Calculated formation energy and mean nearest-neighbour distance of crystals that contain oxygen

For 10 crystals that contain oxygen, the formation energy and mean nearest-neighbour distance were calculated with MACE-MPA-0+D3(BJ), using MACE, and the results are collected in the following table. No calculation is needed for the mean atomic mass, which is determined by the formula of each crystal. Calculations of this kind do not show whether all of these crystals can be made, and some of them exist only on paper.

```
crystal,structure,formation energy (eV/atom),mean nearest-neighbour distance (Å),mean atomic mass (u)
PrSc3B4O12,R32,-3.244,1.5379,25.55
MgZnO2,R3m,-2.196,1.9807,30.42
ZrSiO4,Pmc2_1,-3.114,1.7617,30.55
LuScAl2O6,I-42m,-3.439,1.9242,36.99
MgSnO2,Amm2,-1.862,2.0912,43.75
HfSiO4,C2/c,-3.141,1.7283,45.10
LaZrNO2,Pmma,-2.790,2.1448,55.23
Sr2ZrPbO6,Amm2,-2.653,2.1817,56.97
SrHfO3,cubic perovskite,-3.613,2.2301,62.82
Au2O3,Fdd2,-0.162,2.0118,88.39
```

- If the crystals are compared pairwise, the one with the larger mean nearest-neighbour distance mostly also has the higher mean atomic mass.
- The trend does not hold for MgZnO2 and HfSiO4: although MgZnO2 has the larger mean nearest-neighbour distance of the two (1.9807 Å against 1.7283 Å), its mean atomic mass of 30.42 u is lower than the 45.10 u of HfSiO4.
- Likewise, the tendency is not followed by LaZrNO2 and Au2O3. For LaZrNO2, a mean nearest-neighbour distance of 2.1448 Å is found, against 2.0118 Å for Au2O3, while the mean atomic mass of LaZrNO2 (55.23 u) is lower than that of Au2O3 (88.39 u).